Calculated elastic constant C44 and bulk modulus of crystals that contain nitrogen

The table below gives the elastic constant C44 and bulk modulus of 12 crystals that contain nitrogen, as calculated with MACE-MPA-0+D3(BJ) in MACE 0.3.16.

```
crystal    structure  C44 (GPa)  bulk modulus (GPa)
Sc4GaN5         R-3m      131.2                 218
ScAl5N6          R32      196.5                 212
YSc4N5          R-3m      160.9                 190
Zr5SiN8         R-3m       49.0                 189
YSc2N3         P-3m1      156.2                 189
ScInN2          R-3m       93.1                 182
Y2ScInN4         R3m      102.9                 173
GaN         wurtzite       81.7                 162
Sr2SiGeN4        I-4       84.5                 137
YGaN2          P-4m2       29.4                 117
YInN2          P-4m2       30.9                 103
SrLi4N2     I4_1/amd       15.1                  61
```

Taken as a whole, the table shows a higher elastic constant C44 for crystals whose bulk modulus is higher. Compare Zr5SiN8 and Y2ScInN4: the bulk modulus is higher for Zr5SiN8 (189 GPa against 173 GPa), whereas the elastic constant C44 of Zr5SiN8 is lower (49.0 GPa against 102.9 GPa). This does not follow the tendency. The highest bulk modulus in the table belongs to Sc4GaN5 (218 GPa). The lowest is that of SrLi4N2 (61 GPa).